### Results for crystals of space group P-3m1: mean nearest-neighbour distances

The following table holds calculated values of the mean nearest-neighbour distances for 12 crystals of space group P-3m1. The calculations were done with CHGNet 0.3.0+D3(BJ) in the chgnet package. The mean atomic mass in the table was not calculated but follows from the formula of each crystal.

```
crystal	mean nearest-neighbour distance (Å)	mean atomic mass (u)
CaH2O2	1.2528	14.82
MgBe2P2	2.2446	20.86
Sc2AlN3	2.1460	26.49
Sc2InN3	2.2491	41.13
Al2SeS	2.3791	41.25
Ca2NiPtO6	2.0335	42.99
Na2PtC2	1.9541	53.02
Ce2SnO6	2.2483	54.99
Ga2SeS	2.4024	62.62
HfSn3S8	2.5598	65.92
Gd2O3	2.3182	72.50
In2SeS	2.6063	85.17
```

The largest mean nearest-neighbour distance in the table is found for In2SeS (2.6063 Å), and the smallest for CaH2O2 (1.2528 Å). Where the mean nearest-neighbour distance is larger, the mean atomic mass is mostly higher too.

This does not hold for MgBe2P2 and Na2PtC2. The mean nearest-neighbour distance of MgBe2P2 is larger (2.2446 Å against 1.9541 Å), but its mean atomic mass is lower, at 20.86 u against 53.02 u. The tendency is also broken by Al2SeS and Ce2SnO6. Although a larger mean nearest-neighbour distance is found for Al2SeS (2.3791 Å, compared with 2.2483 Å for Ce2SnO6), its mean atomic mass, 41.25 u, is lower than the 54.99 u of Ce2SnO6. When one element is exchanged for heavier members of the same group, as in Al2SeS 2.3791 Å, Ga2SeS 2.4024 Å, In2SeS 2.6063 Å, the mean nearest-neighbour distance rises at each step. For MgBe2P2 and Ce2SnO6, the mean nearest-neighbour distance is nearly the same, 2.2446 Å against 2.2483 Å. Their mean atomic masses, however, are clearly different, 20.86 u against 54.99 u.